### Table of density and mean nearest-neighbour distance for crystals of space group P4/mmm that contain lead

The density and mean nearest-neighbour distance in this table belong to 6 crystals of space group P4/mmm that contain lead and result from calculations with WC in Quantum ESPRESSO 7.5. Unlike the other columns, the mean atomic mass comes from the chemical formula, not from a calculation.

| crystal | density (g/cm³) | mean atomic mass (u) | mean nearest-neighbour distance (Å) |
|---|---|---|---|
| BaZr2PbO6 | 7.14 | 62 | 2.2516 |
| ZrNbPb2O6 | 8.38 | 69 | 2.2010 |
| TaFePb2O6 | 9.88 | 75 | 2.1068 |
| TaRuPb2O6 | 10.32 | 79 | 2.1200 |
| Pb2TeS | 7.96 | 144 | 3.1045 |
| SnPb | 9.00 | 163 | 3.0788 |

TaRuPb2O6 has the highest density in the table, 10.32 g/cm³, and BaZr2PbO6 has the lowest, 7.14 g/cm³. As the mean nearest-neighbour distance rises, the density tends to fall. TaRuPb2O6 does not fit this tendency: its mean nearest-neighbour distance is larger than that of TaFePb2O6 (2.1200 Å against 2.1068 Å), yet its density is higher, 10.32 g/cm³ against 9.88 g/cm³.